Crystals that contain tin and their calculated maximum zone-centre phonon frequency without LO shift, volume per atom and formation energy

This table holds calculated values of the maximum zone-centre phonon frequency without LO shift, volume per atom and formation energy for 13 crystals that contain tin, obtained with SevenNet-0 in SevenNet.

| crystal | structure | max. phonon at Γ, no LO shift (cm⁻¹) | volume per atom (Å³) | formation energy (eV/atom) |
|---|---|---|---|---|
| ZrHfSn2O6 | P4mm | 719.48 | 14.77 | -2.48 |
| ZrSi2SnO8 | Immm | 856.89 | 10.36 | -2.42 |
| Zr3SnPb2O9 | P-3m1 | 807.49 | 15.01 | -2.38 |
| CaNb2Sn3O9 | P-3m1 | 830.94 | 15.65 | -2.02 |
| Ag2SnF6 | P-31m | 491.69 | 16.28 | -1.84 |
| SrSn2PbO6 | P4mm | 677.52 | 14.09 | -1.81 |
| InCuSn2O6 | Amm2 | 745.16 | 13.73 | -1.11 |
| Hf2Sn2SeS7 | Cm | 298.74 | 24.15 | -0.96 |
| Si4GeSnN8 | Pm | 1001.14 | 11.89 | -0.67 |
| ThSn3 | Cu3Au type | 75.44 | 26.96 | -0.46 |
| In2Au3Pd3Sn | P3m1 | 157.11 | 19.79 | -0.23 |
| NiCu2Sn | Pmmn | 211.68 | 13.71 | -0.07 |
| Ni3Ag3Sn2 | Pmm2 | 215.12 | 16.12 | 0.05 |

Where the formation energy is higher, the maximum zone-centre phonon frequency without LO shift is mostly lower. Compared with ZrHfSn2O6, Si4GeSnN8 has a higher formation energy, -0.67 eV/atom against -2.48 eV/atom, but a maximum zone-centre phonon frequency without LO shift that is higher, 1001.14 cm⁻¹ against 719.48 cm⁻¹.

Splitting the table, we find a mean formation energy of -2.43 eV/atom for the 3 crystals that contain zirconium and of -0.91 eV/atom for the rest. Ni3Ag3Sn2 has the highest formation energy in the table, 0.05 eV/atom, and ZrHfSn2O6 has the lowest, -2.48 eV/atom.